**Calculated band gap and electronic permittivity for crystals that contain oxygen**

For 7 crystals that contain oxygen, the band gap and electronic permittivity were calculated with PBE using VASP 6.6.1, and the results are collected in the table below.

| crystal | structure | band gap (eV) | electronic relative permittivity |
|---|---|---|---|
| NaLi2Rh3O6 | C2/m | 1.242 | 7.129 |
| TiO2 | rutile | 1.822 | 7.924 |
| HfTiO4 | P-4m2 | 2.365 | 6.624 |
| Hf3TiO8 | Immm | 2.507 | 5.362 |
| Mg4SiGeO8 | P3m1 | 3.807 | 2.981 |
| LaScO3 | P2_1/m | 3.878 | 4.136 |
| CO2 | P6_222 | 6.041 | 3.339 |

If the crystals are compared in pairs, the one with the higher electronic permittivity usually has the smaller band gap. TiO2 and NaLi2Rh3O6 go against this tendency. The electronic permittivity is higher for TiO2 (7.924) than for NaLi2Rh3O6 (7.129), whereas the band gap of TiO2, 1.822 eV, is larger than that of NaLi2Rh3O6, 1.242 eV.

As is usual for PBE, the calculated band gaps are likely to be smaller than measured ones.